# Work function and density of states near the Fermi level of films that contain silicon: calculated values

The table lists the calculated work function and density of states near the Fermi level of 9 films that contain silicon, obtained at the r2SCAN+rVV10 level with the unnamed plane-wave code. Before these calculations, the crystal structures had been relaxed with r2SCAN.

```
crystal          crystal structure    film  work function (eV)  DOS within 0.2 eV of the Fermi level (states/eV per atom)
Co2NiSi6(100)               I4/mmm   7.5 Å                5.16                                                        0.5
Ti2NiPtSi2(100)             Pmn2_1   5.6 Å                4.62                                                        0.9
ZrHfCo4Si4(010)               C2/m   3.7 Å                4.77                                                        0.8
NiSi(001)                    P2_13   8.9 Å                4.86                                                        0.3
CoIrSiGe(100)                 P2_1  13.8 Å                4.66                                                        0.6
HfCoNiSi2(010)                C2/m   7.4 Å                4.76                                                        0.8
Sc2Pt3Si2(010)                Pbam  13.0 Å                3.73                                                        0.4
NiPdSiGe(001)                 P2_1  11.1 Å                4.61                                                        0.4
NiPt3Si4(010)               P2_1/m   7.1 Å                4.83                                                        0.3
```

No clear link between the density of states near the Fermi level and the work function emerged from these values. Averaged over the 6 crystals that contain nickel, the work function came to 4.81 eV. For the others it was 4.39 eV. At one end of the range was Co2NiSi6(100), with a work function of 5.16 eV. At the other was Sc2Pt3Si2(010), with 3.73 eV.